**Comparing crystals of space group P4/mmm by elastic constant C13, elastic constant C33 and mean nearest-neighbour distance**

The table below lists the elastic constant C13, elastic constant C33 and mean nearest-neighbour distance of 12 crystals of space group P4/mmm. All values were calculated with MACE-MPA-0 in MACE.

```json
[
  {"crystal": "NbCo2Ir", "C13 (GPa)": 217.0, "C33 (GPa)": 348, "mean nearest-neighbour distance (Å)": 2.646},
  {"crystal": "Al2RhRu", "C13 (GPa)": 113.1, "C33 (GPa)": 373, "mean nearest-neighbour distance (Å)": 2.588},
  {"crystal": "Na6IClO2", "C13 (GPa)": 15.4, "C33 (GPa)": 56, "mean nearest-neighbour distance (Å)": 2.526},
  {"crystal": "Co3Ni", "C13 (GPa)": 161.7, "C33 (GPa)": 324, "mean nearest-neighbour distance (Å)": 2.484},
  {"crystal": "Fe8Co7Ni", "C13 (GPa)": 163.5, "C33 (GPa)": 277, "mean nearest-neighbour distance (Å)": 2.470},
  {"crystal": "V2CoAu", "C13 (GPa)": 135.2, "C33 (GPa)": 203, "mean nearest-neighbour distance (Å)": 2.416},
  {"crystal": "SrSn2PbO6", "C13 (GPa)": 80.1, "C33 (GPa)": 263, "mean nearest-neighbour distance (Å)": 2.221},
  {"crystal": "NaRu2BiO6", "C13 (GPa)": 150.5, "C33 (GPa)": 260, "mean nearest-neighbour distance (Å)": 2.121},
  {"crystal": "KScTi2O6", "C13 (GPa)": 101.1, "C33 (GPa)": 401, "mean nearest-neighbour distance (Å)": 2.073},
  {"crystal": "TiCo6AgC2", "C13 (GPa)": 118.4, "C33 (GPa)": 370, "mean nearest-neighbour distance (Å)": 2.032},
  {"crystal": "MnFe3N", "C13 (GPa)": 126.4, "C33 (GPa)": 353, "mean nearest-neighbour distance (Å)": 2.027},
  {"crystal": "LaLuAl2O6", "C13 (GPa)": 119.0, "C33 (GPa)": 347, "mean nearest-neighbour distance (Å)": 2.010}
]
```

The values in the table do not show any clear tendency linking the mean nearest-neighbour distance with the elastic constant C33. At 401 GPa, the elastic constant C33 of KScTi2O6 is the highest in this set, while Na6IClO2 has the lowest elastic constant C33, 56 GPa.